**Calculated minimum direct gaps of crystals of space group I-4**

This table covers 9 crystals of space group I-4. Its columns give the minimum direct gaps, computed with PBEsol using VASP 6.6.1. Keep in mind that the mean atomic mass is not computed. It is fixed by the formula.

```
crystal     mean atomic mass (u)  minimum direct gap (eV)
AlHgBiTe4                  135.3                     0.95
Li2SnPbTe4                 106.3                     0.85
CdGePbSe4                  101.2                     1.74
AlCuSn2P4                   56.5                     0.66
ScGaIn2N4                   50.0                     1.58
Na2AlBSe4                   50.0                     2.54
ZrHfSiGeO8                  41.5                     4.46
Y2AlGaN4                    41.3                     2.73
LiZnPO4                     23.9                     5.09
```

The mean atomic mass and the minimum direct gap tend to go opposite ways. A higher mean atomic mass usually comes with a smaller minimum direct gap. There can be exceptions. Compare AlHgBiTe4 with AlCuSn2P4. The mean atomic mass is 135.3 u for AlHgBiTe4 and 56.5 u for AlCuSn2P4. The minimum direct gap is 0.95 eV for AlHgBiTe4 and 0.66 eV for AlCuSn2P4. So here the trend breaks, since the minimum direct gap of AlHgBiTe4 is larger. In the table, LiZnPO4 has the largest minimum direct gap. That value is 5.09 eV. At the other end sits AlCuSn2P4, with 0.66 eV.